Data for point defects in crystals that contain titanium: change in volume per atom and maximum gap near the Fermi level

This table contains calculated change in volume per atom and maximum gap near the Fermi level for 11 point defects in crystals that contain titanium. Method: r2SCAN. Code: unnamed code.

| crystal | crystal structure | defect | change in volume (%) | max. gap near the Fermi level (eV) |
|---|---|---|---|---|
| Mg2TiO4 | spinel | 3.12% Cl | 2.252 | 3.5 |
| Hf3Ti3N4O6 | Amm2 | P-doped, cell of 48 atoms | 1.462 | 0.7 |
| BaSrHfTiO6 | F-43m | Y-doped, cell of 40 atoms | -1.232 | 3.2 |
| Ti3PbO7 | P2_1/m | Sn-doped, cell of 44 atoms | -0.407 | 1.7 |
| TiAl2O5 | Cmcm | Sn-doped, cell of 48 atoms | 2.547 | 3.5 |
| ZrHfTi2O8 | Cmm2 | 25% V | -0.776 | 0.9 |
| TiZnO3 | R3c | Cd-doped, cell of 40 atoms | 1.521 | 3.3 |
| PbTiO3 | P4mm | 25% V | 0.732 | 1.3 |
| TiSiC2 | R3m | P-doped, cell of 48 atoms | 2.067 | 0.6 |
| SrTiO3 | I4/mcm | 25% Bi | 1.662 | 2.8 |
| Hf3TiO8 | P-43m | Nb-doped, cell of 48 atoms | 0.537 | 3.6 |

The maximum gap near the Fermi level is largest for Nb-doped Hf3TiO8 and smallest for P-doped TiSiC2, at 3.6 eV and 0.6 eV respectively. No trend linking change in volume per atom to maximum gap near the Fermi level is evident in the data.